The following table gives calculated values of distance to the site's neighbours and change in volume per atom for 14 point defects in crystals that contain nitrogen. All calculations used TPSS and were run in VASP.

```
crystal    crystal structure                                                               defect  mean distance to neighbours (Å)  change in volume (%)
Ta2Nb4CN2                 C2                                                               25% Pb                            2.564                  6.82
Sc3InN4               P4/mmm  Si-doped, −2.4% biaxial strain in the (001) plane, cell of 32 atoms                            2.526                  6.34
Zr2InN              P6_3/mmc                                                                25% P                            2.505                  5.15
Al2GaP2N                P3m1                                           Hg-doped, cell of 24 atoms                            2.481                  2.10
YSc2InN4                P2/m                                                                25% O                            2.364                 -0.71
NbN                  WC type                    25% Sn, +0.75% biaxial strain in the (0001) plane                            2.336                  3.44
Al5Ga3N8                P3m1                                                             16.7% Pb                            2.318                  3.86
NbVN2                   Pmm2                                                               25% Sb                            2.310                  2.51
TaNb2N3                P-6m2                                                              16.7% O                            2.309                  0.62
Hf4N3                    R3m                                                              16.7% B                            2.308                  2.78
ZrHfN2                 P-6m2                                                                25% C                            2.284                  2.01
Hf2Ti2CN                  Pm                                                              12.5% V                            2.105                 -2.26
Ga2InN3               Cmc2_1                                                             12.5% Si                            1.802                 -0.90
InBSbN                  P3m1                                           Be-doped, cell of 36 atoms                            1.628                  0.68
```

The change in volume per atom ranges from -2.26 % for Hf2Ti2CN with 12.5% V to 6.82 % for Ta2Nb4CN2 with 25% Pb. Crystals with a larger change in volume per atom tend to have a larger distance to the site's neighbours as well. Compare Hf4N3 with 16.7% B and YSc2InN4 with 25% O: the change in volume per atom is 2.78 % for Hf4N3 with 16.7% B and -0.71 % for YSc2InN4 with 25% O, so Hf4N3 with 16.7% B has the larger change in volume per atom. Its distance to the site's neighbours, however, is smaller: 2.308 Å against 2.364 Å.